Films with (100) faces: mean nearest-neighbour distance, ionisation energy and electron affinity

The table lists mean nearest-neighbour distance, ionisation energy and electron affinity for 16 films with (100) faces. All values were calculated with PBEsol in the unnamed plane-wave code.

| crystal | crystal structure | film | mean nearest-neighbour distance (Å) | ionisation energy (eV) | electron affinity (eV) |
|---|---|---|---|---|---|
| WO3(100) | P4/ncc | 13.1 Å | 1.79 | 8.6 | 7.50 |
| MgZn4O5(100) | I-4 | 14.4 Å | 1.94 | 6.0 | 4.87 |
| AlIn2SbP2(100) | Imm2 | 6.3 Å | 2.51 | 4.9 | 4.78 |
| Mg2AlAgS4(100) | I-42m | 14.2 Å | 2.31 | 6.3 | 4.73 |
| AlGa2InO6(100) | – | 13 Å, Al at the surface | 1.88 | 6.6 | 4.64 |
| Al3Ga2Sb5(100) | C2 | 14.5 Å | 2.67 | 4.6 | 4.19 |
| Zn4TeSe2S(100) | I-42m | 14.2 Å | 2.36 | 4.8 | 4.13 |
| NbGaO4(100) | I-4m2 | 3.8 Å | 1.88 | 7.9 | 3.97 |
| NbVO4(100) | Imm2 | 3.9 Å | 1.83 | 4.0 | 3.96 |
| ZnCd2Te3(100) | Imm2 | 6.7 Å | 2.66 | 5.2 | 3.65 |
| SrS3(100) | Aea2 | 10.1 Å | 2.29 | 4.5 | 3.51 |
| La5As4P(100) | Immm | 8.6 Å | 2.89 | 3.4 | 3.28 |
| Ca4Bi2O(100) | I4/mmm | 9.4 Å | 2.67 | 3.1 | 2.82 |
| Sr3SiO(100) | Pnma | 7.1 Å | 2.57 | 2.0 | 1.81 |
| SrCaO4(100) | I422 | 12.1 Å | 1.81 | 3.7 | 1.35 |
| Sr2MgB2O6(100) | C2/m | 7.9 Å | 1.65 | 4.5 | 1.06 |

A higher ionisation energy mostly goes with a larger electron affinity. NbGaO4(100) and AlIn2SbP2(100) break the trend. The ionisation energy is higher for NbGaO4(100) (7.9 eV) than for AlIn2SbP2(100) (4.9 eV). The electron affinity is smaller for NbGaO4(100) (3.97 eV) than for AlIn2SbP2(100) (4.78 eV).